Crystals of three elements: mean nearest-neighbour distance, density and minimum direct gap

This table lists the mean nearest-neighbour distance, density and minimum direct gap of 9 crystals of three elements, which I calculated with SCAN in GPAW 26.7.0.

```
crystal,mean nearest-neighbour distance (Å),density (g/cm³),minimum direct gap (eV)
K3SeF (Pm-3m),2.74,2.75,2.99
HfNiSn (half-Heusler),2.61,10.76,1.40
TiNiSi (half-Heusler),2.39,5.29,1.57
Na3TlF6 (Fm-3m),2.31,4.10,4.14
Na3InF6 (Fm-3m),2.24,3.37,5.67
Sc2GaN3 (P-3m1),2.19,5.22,2.48
BaHgO2 (R-3m),2.15,6.39,3.04
ScInN2 (P3m1),2.11,5.25,1.75
SrTiO3 (R3m),2.05,5.08,3.04
```

I see a tendency for crystals with a higher density to have a smaller minimum direct gap, with some exceptions. Against this tendency, the minimum direct gap of BaHgO2 (3.04 eV) is larger than that of Sc2GaN3 (2.48 eV), although BaHgO2 has a higher density (6.39 g/cm³ against 5.22 g/cm³). Na3TlF6 and K3SeF also go against the tendency. Na3TlF6 has the higher density (4.10 g/cm³ against 2.75 g/cm³), yet its minimum direct gap of 4.14 eV is larger than that of K3SeF, which is 2.99 eV.